The following table collects outward shift of the neighbours and density of states near the Fermi level for 6 point defects in crystals that contain vanadium. These are calculated values, obtained with rVV10 using the unnamed plane-wave code.

```
crystal     crystal structure                                              defect  mean outward shift of neighbours (Å)  DOS within 0.4 eV of the Fermi level (states/eV per atom)
VSnTe4                   P2/m                        Sn vacancy, cell of 23 atoms                                -0.271                                                      0.729
V2Mo2Te7Se               P3m1          Mo vacancy (site 1 of 2), cell of 35 atoms                                -0.055                                                      0.629
VMoSe4                  P-6m2                        Mo vacancy, cell of 23 atoms                                -0.027                                                      0.589
NbVMo2S8                P-6m2                 Nb-on-Mo antisite, cell of 36 atoms                                 0.035                                                      0.413
VPtSnS6                    Cm  S vacancy (next to 2 Sn and 1 V), cell of 26 atoms                                 0.214                                                      0.368
VMoTe3S                  P3m1          Te vacancy (site 1 of 3), cell of 23 atoms                                 0.420                                                      0.463
```

The density of states near the Fermi level ranges from 0.368 states/eV per atom for the S vacancy in VPtSnS6 to 0.729 states/eV per atom for the Sn vacancy in VSnTe4. There is a tendency in the table for the outward shift of the neighbours to be smaller where the density of states near the Fermi level is higher.

The Te vacancy in VMoTe3S and the Nb-on-Mo antisite in NbVMo2S8 are one example that goes against this tendency. The Te vacancy in VMoTe3S has the higher density of states near the Fermi level (0.463 states/eV per atom against 0.413 states/eV per atom), but its outward shift of the neighbours is larger: 0.420 Å against 0.035 Å. The mean density of states near the Fermi level is 0.415 states/eV per atom for the 3 crystals that contain sulfur, and 0.649 states/eV per atom for those that do not.